### Crystals of space group Pm, calculated densities of states near the Fermi level

The table below lists the densities of states near the Fermi level of 8 crystals of space group Pm, calculated with TPSS in Quantum ESPRESSO. The structures used here had been relaxed beforehand with r2SCAN. The mean atomic mass in the table was taken from the formula, not calculated.

```
crystal,mean atomic mass (u),DOS within 0.2 eV of the Fermi level (states/eV per atom)
Zr3TiSi4,54.23,0.285
Ni3PdSi4,49.35,0.305
Al5CuPt2,73.58,0.300
LaZr3Si4,65.62,0.436
Si7C,26.08,0.059
Ni2PtRuSi4,65.73,0.356
Ni2PtIrSi4,77.13,0.274
Ti2V2PdSi3,48.54,0.724
```

In this table, the mean atomic mass and the density of states near the Fermi level showed no clear relation to each other.

Some of these crystals exist only on paper, and calculations of this kind do not tell whether they can be made.